# Films with (110) faces compared by ionisation energy, electron affinity and band gap

The following table brings together 9 films with (110) faces, with ionisation energy, electron affinity and band gap for each, as calculated with r2SCAN in the program GPAW.

```
crystal,crystal structure,film,ionisation energy (eV),electron affinity (eV),band gap (eV)
C(110),diamond,"3.8 Å, H-capped",3.91,0.73,3.2
ZnS(110),zinc blende,15.4 Å,6.31,3.45,2.9
Na2Se(110),antifluorite,4.8 Å,4.55,1.92,2.6
Ge(110),Ia-3,"4.9 Å, H-capped",5.01,3.28,1.7
CdSe(110),zinc blende,10.9 Å,5.94,4.32,1.6
SiGe(110),Imm2,"10.3 Å, H-capped",4.59,3.59,1.0
HgS(110),zinc blende,10.4 Å,5.78,4.96,0.8
ZrCoBi(110),half-Heusler,4.4 Å,3.97,3.65,0.3
TiCoSb(110),half-Heusler,6.2 Å,4.34,4.18,0.2
```

At one end of the range stands C(110), whose band gap of 3.2 eV is the largest here. At the other end is TiCoSb(110), with 0.2 eV. As a rule, crystals with a larger electron affinity here have a smaller band gap, though the pattern is not without exceptions. Not every crystal follows suit. Although CdSe(110) exceeds ZrCoBi(110) in electron affinity, with 4.32 eV against 3.65 eV, its band gap of 1.6 eV is larger than that of ZrCoBi(110), which is 0.3 eV.